The following table holds 16 crystals of three elements. For each of them the density, mean nearest-neighbour distance and net spin moment per atom were calculated with PBE+D3(BJ), and the program used was VASP 6.6.1.

<table>
<tr><th>crystal</th><th>structure</th><th>density (g/cm³)</th><th>mean nearest-neighbour distance (Å)</th><th>net moment per atom (μB)</th></tr>
<tr><td>MnGa2S4</td><td>R3m</td><td>3.8</td><td>2.32</td><td>0.620</td></tr>
<tr><td>ZrVS4</td><td>P2/m</td><td>4.0</td><td>2.41</td><td>0.165</td></tr>
<tr><td>VSnS4</td><td>C2/m</td><td>4.2</td><td>2.41</td><td>0.118</td></tr>
<tr><td>VSbS4</td><td>P6_3/mmc</td><td>4.3</td><td>2.51</td><td>0.151</td></tr>
<tr><td>Mn2CrO6</td><td>Cmce</td><td>4.3</td><td>1.91</td><td>0.889</td></tr>
<tr><td>V3WS8</td><td>Imm2</td><td>4.9</td><td>2.35</td><td>0.141</td></tr>
<tr><td>RhRuBr6</td><td>P-31m</td><td>5.3</td><td>2.50</td><td>0.125</td></tr>
<tr><td>TiIrBr6</td><td>C2/c</td><td>5.6</td><td>2.50</td><td>0.125</td></tr>
<tr><td>LaNdBr4</td><td>C2/m</td><td>5.8</td><td>3.13</td><td>0.708</td></tr>
<tr><td>VMoSe4</td><td>P-6m2</td><td>6.6</td><td>2.50</td><td>0.144</td></tr>
<tr><td>Mn2Sb2Te5</td><td>P-3m1</td><td>6.6</td><td>2.90</td><td>1.071</td></tr>
<tr><td>Fe4Te3S</td><td>Pmm2</td><td>6.9</td><td>2.40</td><td>0.891</td></tr>
<tr><td>MoSbF</td><td>P-6m2</td><td>7.2</td><td>2.53</td><td>0.337</td></tr>
<tr><td>NbFeTe3</td><td>P2_1/m</td><td>7.4</td><td>2.65</td><td>0.358</td></tr>
<tr><td>VPtSe4</td><td>C2/m</td><td>7.8</td><td>2.51</td><td>0.203</td></tr>
<tr><td>Re2TeS3</td><td>P3m1</td><td>8.9</td><td>2.45</td><td>0.075</td></tr>
</table>

The net spin moment per atom ranges from 0.075 μB for Re2TeS3 up to 1.071 μB for Mn2Sb2Te5. In this table, the mean nearest-neighbour distance and the net spin moment per atom show no clear relation to each other.